For 12 crystals of space group P4/mmm that contain palladium, the volume per atom and density were calculated with r2SCAN using VASP, and the results are collected in the table below. The mean atomic mass needs no calculation, since it follows from the formula alone.

\begin{tabular}{lrrr}
\hline
crystal & volume per atom (Å³) & density (g/cm³) & mean atomic mass (u) \\
\hline
V6PdPt & 13.7 & 9.202 & 76 \\
PdIr & 14.5 & 17.064 & 149 \\
Ga2PdPt & 14.8 & 12.401 & 110 \\
PdPt & 15.1 & 16.568 & 151 \\
Pd4SiGe & 15.9 & 9.144 & 88 \\
K2PdF4 & 18.1 & 3.416 & 37 \\
CeGa6Pd & 18.4 & 7.489 & 83 \\
BaPd2P2 & 20.9 & 6.552 & 82 \\
BaPd2As2 & 22.3 & 7.460 & 100 \\
BaPd2Sb2 & 25.9 & 7.614 & 119 \\
BaPd2Bi2 & 27.8 & 9.175 & 154 \\
K2PdBr4 & 34.0 & 3.516 & 72 \\
\hline
\end{tabular}

On the whole, the density is higher where the mean atomic mass is higher. Compare BaPd2As2 with V6PdPt: BaPd2As2 has the higher mean atomic mass (100 u against 76 u) but the lower density (7.460 g/cm³ against 9.202 g/cm³). BaPd2As2 is less dense than V6PdPt even though its atoms are heavier. The reason is its larger volume per atom, 22.3 Å³ against 13.7 Å³, since density is simply mean atomic mass divided by volume per atom. Comparing BaPd2Bi2 with PdIr gives another counter-example: the mean atomic mass of BaPd2Bi2 is 154 u and that of PdIr is 149 u, so BaPd2Bi2 has the higher mean atomic mass, but its density is lower, at 9.175 g/cm³ against 17.064 g/cm³. Although the atoms of BaPd2Bi2 are heavier, it is the less dense of the two because they take up more room: a volume per atom of 27.8 Å³ against 14.5 Å³ for PdIr. Since density is the mean atomic mass divided by the volume per atom, this accounts for the difference.